Point defects in crystals that contain silver: change in volume per atom, density of states near the Fermi level and distance to the site's neighbours

With VASP, the change in volume per atom, density of states near the Fermi level and distance to the site's neighbours were computed at the r2SCAN level for 9 point defects in crystals that contain silver, which are collected in the following table.

| crystal | crystal structure | defect | change in volume (%) | DOS within 0.4 eV of the Fermi level (states/eV per atom) | mean distance to neighbours (Å) |
|---|---|---|---|---|---|
| In2Ag | I4/mcm | 6.25% Cd | −0.31 | 0.353 | 3.357 |
| Ca2In8Ag | P4/mmm | Ge-doped, cell of 44 atoms | −0.54 | 0.406 | 3.281 |
| Ag3Sb | Pmm2 | 4.17% Zn | −0.12 | 0.281 | 3.002 |
| Ag2Pt3 | C2/m | 12.5% Cd | 0.59 | 0.743 | 2.849 |
| ZnAg3 | P6_3/mmc | 25% Cu | −0.88 | 0.281 | 2.836 |
| AlAg | P3m1 | 25% Zn | −1.04 | 0.297 | 2.809 |
| Ag5Pb2O6 | P-31m | Cl-doped, cell of 26 atoms | 6.18 | 0.082 | 2.764 |
| TaAgS3 | Cmcm | Nb-doped, cell of 30 atoms | 0.01 | 0.044 | 2.571 |
| Ag2F | CdI2 type | Cd-doped, cell of 27 atoms | 1.10 | 0.129 | 2.306 |

- Of all entries, Ag2Pt3 with 12.5% Cd has the highest density of states near the Fermi level, at 0.743 states/eV per atom, and Nb-doped TaAgS3 the lowest, at 0.044 states/eV per atom.
- In general, a larger distance to the site's neighbours goes with a higher density of states near the Fermi level in this table, although the relation does not hold for every pair.
- An exception to this tendency is In2Ag with 6.25% Cd: its distance to the site's neighbours is larger than that of Ag2Pt3 with 12.5% Cd (3.357 Å against 2.849 Å), yet its density of states near the Fermi level is lower (0.353 states/eV per atom against 0.743 states/eV per atom).
- Ag2Pt3 with 12.5% Cd and ZnAg3 with 25% Cu have nearly the same distance to the site's neighbours (2.849 Å and 2.836 Å), but clearly different values of the density of states near the Fermi level (0.743 states/eV per atom and 0.281 states/eV per atom).